Calculated maximum atomic spin moment and band gap on the k-point mesh for crystals that contain calcium

I ran r2SCAN calculations in VASP for 10 crystals that contain calcium, and the table gives their maximum atomic spin moment and band gap on the k-point mesh. Before these calculations, I relaxed the crystal structures with PBE+U. Gaps under 0.1 eV are given as zero. The mean atomic mass in the table is not a result of the calculations. It follows from the formula of each crystal.

| crystal | structure | max. spin moment of an atom (μB) | gap on the k-point mesh (eV) | mean atomic mass (u) |
|---|---|---|---|---|
| Ca2NiB2O6 | P2_1/c | 1.7 | 3.0 | 23.3 |
| K2CaV4O12 | P4/mmm | 0.0 | 2.7 | 27.1 |
| Ca2Al3NiO8 | P2_1 | 2.0 | 1.6 | 24.8 |
| CaVB3O7 | Cmme | 1.9 | 0.9 | 19.6 |
| CaV2Cd2O7 | Cmc2_1 | 1.0 | 0.3 | 39.9 |
| CaCo3Ir4O12 | Im-3 | 2.3 | 0.0 | 58.9 |
| Ca4MnFe8O17 | C2 | 4.3 | 0.0 | 31.1 |
| CaCr2As2O10 | Fddd | 2.4 | 0.0 | 30.3 |
| Ca2NiIrO6 | P2_1/c | 1.6 | 0.0 | 42.7 |
| CaV4Ag3O12 | Im-3 | 0.6 | 0.0 | 38.0 |

Crystals with a larger band gap on the k-point mesh mostly have a lower mean atomic mass. An exception to this is CaV2Cd2O7. Its band gap on the k-point mesh (0.3 eV) is larger than that of CaCr2As2O10 (0.0 eV), yet its mean atomic mass (39.9 u) is higher than the 30.3 u of CaCr2As2O10.